Calculated net spin moments per atom of crystals that contain sulfur

Calculations with r2SCAN+rVV10 in VASP gave the net spin moments per atom of 10 crystals that contain sulfur, which are listed in the table. All structures were taken from prior relaxations with PBEsol. Mean atomic masses were taken from the chemical formulas, not from the calculations.

| crystal | structure | mean atomic mass (u) | net moment per atom (μB) |
|---|---|---|---|
| Ba3Fe2SO5 | P4/mmm | 57.79 | 0.84 |
| Al4FeHgS8 | F-43m | 44.35 | 0.29 |
| LaMnPS | P4/nmm | 64.22 | 0.47 |
| ZrCrAgS4 | P2/m | 54.19 | 0.43 |
| Mn2TeS | Cm | 67.38 | 0.00 |
| ZrCrAgS4 | Imma | 54.19 | 0.43 |
| CrGe2S3 | Immm | 48.91 | 0.67 |
| Fe3S4 | C2/m | 42.25 | 0.37 |
| MnS | NiAs type | 43.50 | 0.00 |
| NaCrS2 | R-3m | 34.78 | 0.75 |

Across the entries, the mean atomic mass and the net spin moment per atom varied without a clear pattern between them. The 3 crystals that contain manganese had a mean net spin moment per atom of 0.16 μB. The others had a mean of 0.54 μB.